**Computed substitution energy, distance to the site's neighbours and density of states near the Fermi level of point defects in crystals that contain silicon**

We calculated the substitution energy, distance to the site's neighbours and density of states near the Fermi level of 13 point defects in crystals that contain silicon. The method was PBE, and the program was VASP 6.6.1. The results are in the table.

| crystal | crystal structure | defect | substitution energy (eV) | mean distance to neighbours (Å) | DOS within 0.4 eV of the Fermi level (states/eV per atom) |
|---|---|---|---|---|---|
| PtSi | Pnma | Au-doped, cell of 32 atoms | 1.8 | 2.738 | 0.27 |
| Co2PdPtSi2 | P-4m2 | In-doped, cell of 24 atoms | 1.5 | 2.701 | 0.40 |
| PdPt3Si2 | C222 | Au-doped, cell of 24 atoms | 1.3 | 2.756 | 0.31 |
| TiSi2 | Fddd | W-doped, cell of 36 atoms | 0.6 | 2.685 | 0.33 |
| Si5C | P3m1 | As-doped, cell of 24 atoms | 0.2 | 2.379 | 0.16 |
| CoNiSi4 | P4/mmm | Pt-doped, cell of 24 atoms | 0.2 | 2.463 | 0.21 |
| MoSi2 | Fmmm | Nb-doped, +0.75% biaxial strain in the (110) plane, cell of 27 atoms | 0.1 | 2.651 | 0.18 |
| CoNi3Si8 | Pm-3m | Pt-doped, cell of 24 atoms | 0.1 | 2.461 | 0.23 |
| ZrTiSi4 | F222 | Hf-doped, cell of 36 atoms | 0.1 | 2.762 | 0.36 |
| BaCaSi4 | P2/m | Y-doped, cell of 24 atoms | 0.1 | 3.086 | 0.27 |
| Si3C | R3m | In-doped, cell of 28 atoms | -0.4 | 2.347 | 0.14 |
| W2MoSi6 | Fmmm | Nb-doped, cell of 27 atoms | -0.4 | 2.645 | 0.18 |
| NiRuSi4 | P4/mmm | Ir-doped, cell of 24 atoms | -0.7 | 2.473 | 0.31 |

We saw a tendency in the table. Where the density of states near the Fermi level was higher, the distance to the site's neighbours was mostly larger too. An exception appeared with In-doped Co2PdPtSi2. Its density of states near the Fermi level of 0.40 states/eV per atom exceeded the 0.27 states/eV per atom of Y-doped BaCaSi4. Its distance to the site's neighbours of 2.701 Å was nonetheless smaller than that of Y-doped BaCaSi4, which was 3.086 Å. The distance to the site's neighbours was largest for Y-doped BaCaSi4 (3.086 Å) and smallest for In-doped Si3C (2.347 Å). The mean distance to the site's neighbours was 2.466 Å for the 3 crystals that contain nickel. It was 2.675 Å for all other crystals.

Neutral defects were used. Each energy counted atoms as exchanged with the pure elements.